**Crystals of four elements and their volume per atom and net spin moment per atom**

The table lists the volume per atom and net spin moment per atom of 8 crystals of four elements, as calculated with r2SCAN in VASP.

| crystal | structure | volume per atom (Å³) | net moment per atom (μB) |
|---|---|---|---|
| MnAlSbS | R3m | 25.81 | 1.2 |
| CoNi12PdPt2 | Fmm2 | 11.55 | 0.8 |
| FeNiCu5Pt | Amm2 | 12.09 | 0.5 |
| HfTa2VO8 | C222 | 13.06 | 0.2 |
| Li3PdRu3O8 | R-3m | 10.06 | 0.2 |
| Li6VBr2Cl6 | Fm-3m | 18.87 | 0.2 |
| Hf2TiNbO8 | I-42m | 10.66 | 0.1 |
| TiWSi2O8 | Pmm2 | 9.33 | 0.0 |

A general tendency is observed for the net spin moment per atom and the volume per atom to rise together. An exception is formed by CoNi12PdPt2 and Li6VBr2Cl6: CoNi12PdPt2 has the larger net spin moment per atom (0.8 μB against 0.2 μB), yet its volume per atom is smaller (11.55 Å³ against 18.87 Å³). Values of volume per atom extend from 9.33 Å³, calculated for TiWSi2O8, up to 25.81 Å³, calculated for MnAlSbS.